The table lists the density and volume per atom of 10 crystals that contain hydrogen, calculated with PBE in VASP 6.6.1. Values of the mean atomic mass were obtained from the formula, not from the calculations.

| crystal | structure | density (g/cm³) | mean atomic mass (u) | volume per atom (Å³) |
|---|---|---|---|---|
| In8H | I-4m2 | 6.63 | 102 | 25.60 |
| Sn3H | P-6m2 | 6.78 | 89 | 21.88 |
| Cs2H | rutile | 2.74 | 89 | 53.88 |
| LaH | zinc blende | 5.36 | 70 | 21.67 |
| InH | P4/mmm | 5.99 | 58 | 16.05 |
| Sn2H3Br | P4mm | 5.16 | 53 | 17.20 |
| InH3 | Pmmm | 3.07 | 29 | 15.94 |
| Ti3H2 | P-62m | 4.40 | 29 | 10.99 |
| Ti3H2 | Pm-3m | 4.01 | 29 | 12.07 |
| Be2H3 | P4/mmm | 0.91 | 4 | 7.71 |

Of the crystals in the table, Sn3H has the highest density (6.78 g/cm³) and Be2H3 the lowest density (0.91 g/cm³). A higher mean atomic mass is mostly accompanied by a higher density in this table. Compared with Sn2H3Br, Cs2H has a higher mean atomic mass (89 u against 53 u) and nevertheless a lower density (2.74 g/cm³ against 5.16 g/cm³). The heavier atoms of Cs2H do not make it denser than Sn2H3Br, because its volume per atom of 53.88 Å³ is sufficiently larger than the 17.20 Å³ of Sn2H3Br.